# Computed values of change in volume per atom and distance to the site's neighbours for niobium-doped crystals

For 18 niobium-doped crystals, the table gives the change in volume per atom and distance to the site's neighbours as calculated with MACE-MPA-0+D3(BJ) in MACE.

```
crystal    crystal structure                                                                defect  change in volume (%)  mean distance to neighbours (Å)
InSe                     R3m                                            Nb-doped, cell of 28 atoms                 -4.86                            2.606
TiSnSeS3                P3m1                                            Nb-doped, cell of 24 atoms                 -1.40                            2.485
SnSeS                   P3m1                                            Nb-doped, cell of 24 atoms                 -1.39                            2.511
HfSe2              CdI2 type                                            Nb-doped, cell of 27 atoms                 -1.35                            2.628
Zr2TiSiO8              I-4m2                                            Nb-doped, cell of 36 atoms                 -1.34                            2.173
Zr3HfO8                P-4m2                                            Nb-doped, cell of 48 atoms                 -0.44                            1.936
TaCuS3                  Pnma                                            Nb-doped, cell of 40 atoms                 -0.14                            2.561
LaYTa2O8                  P2                                            Nb-doped, cell of 24 atoms                 -0.07                            2.058
MoSeS                  P-6m2                                            Nb-doped, cell of 24 atoms                  0.08                            2.456
WMoTeS3                 P3m1  Nb-doped, −1.5% biaxial strain in the (0001) plane, cell of 24 atoms                  0.11                            2.596
TaAlO4                  Pbcn                                            Nb-doped, cell of 48 atoms                  0.15                            2.022
Mo2Se3S                P-3m1                                            Nb-doped, cell of 36 atoms                  0.27                            2.517
ZnS                 wurtzite                                            Nb-doped, cell of 36 atoms                  0.29                            2.382
Hf2SeS3                 P3m1  Nb-doped, −1.5% biaxial strain in the (0001) plane, cell of 24 atoms                  0.30                            2.510
WMoSe2S2               P-3m1                                            Nb-doped, cell of 36 atoms                  0.48                            2.510
WMoSe4                 P-6m2                                            Nb-doped, cell of 24 atoms                  1.00                            2.557
WSeS                   P-6m2                                            Nb-doped, cell of 24 atoms                  1.08                            2.463
WS2                 P6_3/mmc                                            Nb-doped, cell of 24 atoms                  1.09                            2.439
```

The change in volume per atom ranges from -4.86 % for Nb-doped InSe to 1.09 % for Nb-doped WS2. No tendency connects the change in volume per atom with the distance to the site's neighbours among these crystals. Among the crystals, 5 contain tungsten. Their changes in volume per atom average 0.75 %, those of the others -0.76 %.